# Calculated density of states near the Fermi level and net spin moment per atom of crystals that contain cobalt

We calculated the density of states near the Fermi level and net spin moment per atom of 9 crystals that contain cobalt with rev-vdW-DF2, using VASP, and list them in the following table. Lattice parameters and atomic positions were fixed at the values from a PBE relaxation.

```
crystal,structure,DOS within 0.2 eV of the Fermi level (states/eV per atom),net moment per atom (μB)
HfCoSi,half-Heusler,1.4,0.3
CoCu,Cmmm,1.1,0.8
Mn5Co3Pt2,P4/mmm,0.9,2.0
Fe5Co3Pt2,P4/mmm,0.8,2.0
MnFe2Co,P4mm,0.8,2.0
Ta2CoMo,Heusler,0.7,0.2
Fe2CoNi5,Pmmm,0.7,1.3
MnCoP,P-62m,0.6,1.0
Al3FeCo4,P4/mmm,0.4,0.7
```

The mean net spin moment per atom is 1.7 μB among the 3 crystals that contain manganese and 0.9 μB among the rest. Compared across the table, net spin moment per atom and density of states near the Fermi level follow no evident pattern.